# Crystals that contain yttrium: volume per atom, formation energy and band gap

For 10 crystals that contain yttrium the volume per atom, formation energy and band gap were computed with PBEsol, using VASP, and the results are listed below. Unlike the other columns, the mean atomic mass does not depend on the calculations. It is given by the formula. One thing to be aware of is that PBEsol band gaps are usually smaller than measured band gaps.

```
crystal         structure  volume per atom (Å³)  formation energy (eV/atom)  band gap (eV)  mean atomic mass (u)
Ca3Y3Sn2             Pmmm                 28.39                       -0.42           0.00                  78.0
La2YCd3             P-3m1                 27.64                       -0.32           0.00                 117.3
GdYSi4              I-4m2                 18.77                       -0.65           0.00                  59.7
YZn2          cubic Laves                 18.31                       -0.36           0.00                  73.2
La2YScO6           P4/mmm                 14.33                       -3.25           1.83                  50.8
Y2Sc3N5              Immm                 12.45                       -1.94           0.00                  38.3
Y2Sc2GaIn2N7         Imm2                 12.32                       -1.04           1.19                  47.5
KYMo2O6            P4/mmm                 12.02                       -2.33           0.00                  41.6
YbYH2O4                Pm                 10.43                       -2.80           4.02                  41.0
LuYB8              Pmc2_1                  9.78                       -0.60           0.00                  35.0
```

Crystals with a higher formation energy tend to have a smaller band gap, though this is a tendency rather than a strict rule. Y2Sc2GaIn2N7 and KYMo2O6 are a case where the trend breaks. Although Y2Sc2GaIn2N7 has the higher formation energy, at -1.04 eV/atom versus -2.33 eV/atom, its band gap is larger, at 1.19 eV versus 0.00 eV. Averaged over the 3 entries that contain oxygen, the formation energy is -2.79 eV/atom, compared with -0.76 eV/atom for the remaining ones.